The table below lists the effective electron mass and band gap of 7 crystals of space group P3m1, as calculated with r2SCAN in VASP 6.6.1.

| crystal | electron mass (mₑ) | band gap (eV) |
|---|---|---|
| YGaBN3 | 0.238 | 1.97 |
| ZnCdPbSe3 | 0.576 | 1.28 |
| CdPbTe2 | 0.329 | 1.06 |
| GaIn4B3N8 | 0.137 | 0.40 |
| Al5InN6 | 0.430 | 1.86 |
| Y3Sc2AlN6 | 0.271 | 0.57 |
| LiSbS2 | 0.885 | 0.72 |

No consistent connection is found between the band gap and the effective electron mass of the crystals listed. YGaBN3 is found to have the largest band gap in the table (1.97 eV), while GaIn4B3N8 has the smallest (0.40 eV).